This table holds 9 films with (010) faces. The ionisation energy and minimum direct gap shown for each were calculated with HSEsol in VASP. The crystal structures come from an earlier relaxation with HSE06.

```json
[
  {"crystal": "Al4Sb2AsP(010)", "crystal structure": "Cm", "film": "6.2 Å", "ionisation energy (eV)": 5.660, "minimum direct gap (eV)": 0.74},
  {"crystal": "Sr2MgSb2(010)", "crystal structure": "Cmc2_1", "film": "8.8 Å", "ionisation energy (eV)": 3.394, "minimum direct gap (eV)": 1.34},
  {"crystal": "Mg6Se5S(010)", "crystal structure": "C2/m", "film": "17.2 Å", "ionisation energy (eV)": 5.537, "minimum direct gap (eV)": 1.99},
  {"crystal": "InAlN2(010)", "crystal structure": "Pna2_1", "film": "16.6 Å", "ionisation energy (eV)": 6.304, "minimum direct gap (eV)": 2.51},
  {"crystal": "KTlO(010)", "crystal structure": "C2/m", "film": "3.6 Å", "ionisation energy (eV)": 4.672, "minimum direct gap (eV)": 2.53},
  {"crystal": "Ga2O3(010)", "crystal structure": "Pbcn", "film": "10.0 Å", "ionisation energy (eV)": 7.791, "minimum direct gap (eV)": 2.64},
  {"crystal": "Al4GaAsP4(010)", "crystal structure": "Cm", "film": "3.9 Å", "ionisation energy (eV)": 6.390, "minimum direct gap (eV)": 2.98},
  {"crystal": "NbAlO4(010)", "crystal structure": "P2_12_12", "film": "7.4 Å", "ionisation energy (eV)": 7.546, "minimum direct gap (eV)": 3.85},
  {"crystal": "CaAl2O4(010)", "crystal structure": "P2_1/m", "film": "3.8 Å", "ionisation energy (eV)": 6.416, "minimum direct gap (eV)": 5.31}
]
```

The largest minimum direct gap in the table belongs to CaAl2O4(010) (5.31 eV), the smallest to Al4Sb2AsP(010) (0.74 eV). As a rule, where the ionisation energy is higher, the minimum direct gap is larger too. Among the exceptions I count Al4Sb2AsP(010) and KTlO(010). Here the crystal with the higher ionisation energy, Al4Sb2AsP(010) (5.660 eV against 4.672 eV), has the smaller minimum direct gap (0.74 eV against 2.53 eV). Another pair that breaks the pattern is Ga2O3(010) and CaAl2O4(010). Of the two, Ga2O3(010) has the higher ionisation energy (7.791 eV against 6.416 eV), but its minimum direct gap of 2.64 eV is smaller than the 5.31 eV found for CaAl2O4(010). Al4GaAsP4(010) and CaAl2O4(010) have nearly the same ionisation energy (6.390 eV and 6.416 eV) but clearly different minimum direct gaps (2.98 eV and 5.31 eV).